Crystals of space group R3m that contain chlorine compared by mean nearest-neighbour distance and lattice parameter c

We calculate the mean nearest-neighbour distance and lattice parameter c of 7 crystals of space group R3m that contain chlorine with optB88-vdW, using SIESTA, and collect the results in the table below. The calculations do not produce the mean atomic mass, which follows from the chemical formula.

```
crystal  mean nearest-neighbour distance (Å)  mean atomic mass (u)    c (Å)
NbSbCl                                  2.70                    83  23.5152
Cd2AsCl                                 2.63                    84  20.0372
NiICl                                   2.57                    74  18.0863
InAuNCl                                 2.50                    90  20.2790
InAgNCl                                 2.47                    68  19.7976
InCuNCl                                 2.36                    57  18.1498
LiInNCl                                 2.33                    43  18.1470
```

The largest lattice parameter c belongs to NbSbCl, with 23.5152 Å. At the other end, the lattice parameter c of NiICl is smallest, with 18.0863 Å. The mean atomic mass mostly increases along with the lattice parameter c: a larger lattice parameter c usually comes with a higher mean atomic mass. Compared with NiICl, InCuNCl has a larger lattice parameter c (18.1498 Å against 18.0863 Å) but a lower mean atomic mass (57 u against 74 u), contrary to the trend. In the series InCuNCl 18.1498 Å, InAgNCl 19.7976 Å, InAuNCl 20.2790 Å, where only one element moves down its group, the lattice parameter c rises at every step.